Table of band gap, ionisation energy and electron affinity for single layers

The band gap, ionisation energy and electron affinity reported here for 6 single layers are calculated values. I obtained them with revPBE, as implemented in Quantum ESPRESSO, and list them in the table. All calculations start from structures that I relaxed previously with PBE.

| crystal | band gap (eV) | ionisation energy (eV) | electron affinity (eV) |
|---|---|---|---|
| MgZnCd2Cl8 | 4.22 | 7.9 | 3.64 |
| ZnCdCl4 | 4.15 | 7.8 | 3.65 |
| SnBiSbTe4 | 0.74 | 5.0 | 4.23 |
| HfTeS | 0.17 | 5.2 | 5.06 |
| NbIrS4 | 0.19 | 5.0 | 4.86 |
| BiCl3 | 3.46 | 7.7 | 4.28 |

As a rule, though not without exception, a crystal with a larger band gap has a smaller electron affinity here. I find a departure from this tendency in BiCl3 and SnBiSbTe4. The band gap is 3.46 eV for BiCl3 and 0.74 eV for SnBiSbTe4, so it is larger for BiCl3, yet the electron affinity of BiCl3, 4.28 eV, is larger than the 4.23 eV of SnBiSbTe4. At 4.22 eV, the band gap of MgZnCd2Cl8 is the largest in the table. The smallest band gap, 0.17 eV, belongs to HfTeS.